Table of density of states near the Fermi level, formation energy and volume per atom for crystals that contain nitrogen

The following table gives calculated values of density of states near the Fermi level, formation energy and volume per atom for 9 crystals that contain nitrogen. All calculations used revPBE and were run in VASP.

```
crystal   structure  DOS within 0.2 eV of the Fermi level (states/eV per atom)  formation energy (eV/atom)  volume per atom (Å³)
Ni2BrN         P3m1                                                      1.033                        0.36                14.977
Ti2TaWN2       P4mm                                                      0.864                       -0.41                12.581
Hf2TaWN2       P4mm                                                      0.843                       -0.34                14.710
Zr2TaWN2       P4mm                                                      0.839                       -0.36                15.068
Ta2RuN3         P-6                                                      0.704                       -0.26                11.620
Hf3TiN4       Pm-3m                                                      0.405                       -1.57                11.385
TaWMo2N2       P4mm                                                      0.370                       -0.34                12.388
ZrHf3N4       Pm-3m                                                      0.334                       -1.59                11.917
TiTa2N3         P-6                                                      0.250                       -1.15                11.353
```

- At one end of the volume per atom range stands Zr2TaWN2 with 15.068 Å³. At the other end stands TiTa2N3 with 11.353 Å³.
- In general, the higher the density of states near the Fermi level, the larger the volume per atom, although the trend is not strict.
- Compare Ti2TaWN2 and Zr2TaWN2: the density of states near the Fermi level is 0.864 states/eV per atom for Ti2TaWN2 and 0.839 states/eV per atom for Zr2TaWN2, so Ti2TaWN2 has the higher density of states near the Fermi level. Its volume per atom, however, is smaller: 12.581 Å³ against 15.068 Å³.
- Another counterexample follows from the values for Ta2RuN3 and TaWMo2N2. The density of states near the Fermi level is 0.704 states/eV per atom for Ta2RuN3 and 0.370 states/eV per atom for TaWMo2N2, and the volume per atom is 11.620 Å³ for Ta2RuN3 and 12.388 Å³ for TaWMo2N2, so Ta2RuN3 has the higher density of states near the Fermi level but its volume per atom is smaller.